# Computed mean nearest-neighbour distance, Young's modulus and lattice parameter c for a set of crystals with the wurtzite structure

For 10 crystals with the wurtzite structure I computed the mean nearest-neighbour distance, Young's modulus and lattice parameter c with PET-OMAD-S in UPET 0.3.1. The table gives the results.

| crystal | mean nearest-neighbour distance (Å) | Young's modulus (GPa) | c (Å) |
|---|---|---|---|
| AlN | 1.8918 | 292.1 | 4.9854 |
| CuI | 2.5741 | 42.4 | 6.9129 |
| BN | 1.5587 | 813.9 | 4.2008 |
| RhTe | 2.5272 | 22.7 | 8.0544 |
| ZnS | 2.3191 | 91.0 | 6.2086 |
| AlP | 2.3664 | 103.8 | 6.3415 |
| AlAs | 2.4563 | 90.8 | 6.5868 |
| SiSn | 2.5910 | 75.1 | 6.9612 |
| BeTe | 2.4291 | 99.1 | 6.5314 |
| GaN | 1.9462 | 258.6 | 5.1873 |

Broadly, the mean nearest-neighbour distance rises with the lattice parameter c across the table, though not in every case. One exception is RhTe: its lattice parameter c is larger than that of CuI (8.0544 Å against 6.9129 Å), yet its mean nearest-neighbour distance is smaller (2.5272 Å against 2.5741 Å). The largest mean nearest-neighbour distance I found is that of SiSn (2.5910 Å). The smallest mean nearest-neighbour distance is that of BN (1.5587 Å).